Crystals of space group P312: electronic permittivity, transverse speed of sound and lattice parameter c

We calculated the electronic permittivity, transverse speed of sound and lattice parameter c of 7 crystals of space group P312. The method was PBE, and the program was VASP 6.6.1.

```
crystal   electronic relative permittivity  transverse speed of sound (km/s)   c (Å)
CaNbAsO6                               4.3                               3.3  5.0651
SrNbAsO6                               4.1                               3.0  5.3958
BaNbAsO6                               4.1                               2.8  5.7501
PbSbAsO6                               4.5                               2.7  5.5053
CdMoSnO6                               5.8                               2.4  4.8515
TaPbAsO6                               4.9                               2.4  5.4335
KAuSeO6                                5.1                               2.3  6.1086
```

Of all crystals listed, CaNbAsO6 has the highest transverse speed of sound (3.3 km/s). KAuSeO6 has the lowest transverse speed of sound (2.3 km/s). There is an inverse tendency between electronic permittivity and transverse speed of sound. Crystals with a higher electronic permittivity mostly show a lower transverse speed of sound. An example against the trend is CaNbAsO6. Its electronic permittivity of 4.3 exceeds the 4.1 of BaNbAsO6. Its transverse speed of sound of 3.3 km/s is nonetheless higher than that of BaNbAsO6, which is 2.8 km/s. Splitting the table helps here. The 3 crystals that contain niobium average 3.0 km/s in transverse speed of sound, and the rest average 2.5 km/s. The series CaNbAsO6 3.3 km/s, SrNbAsO6 3.0 km/s, BaNbAsO6 2.8 km/s differs only in one element, taken from successive rows of one group. Each step down the group lowers the transverse speed of sound.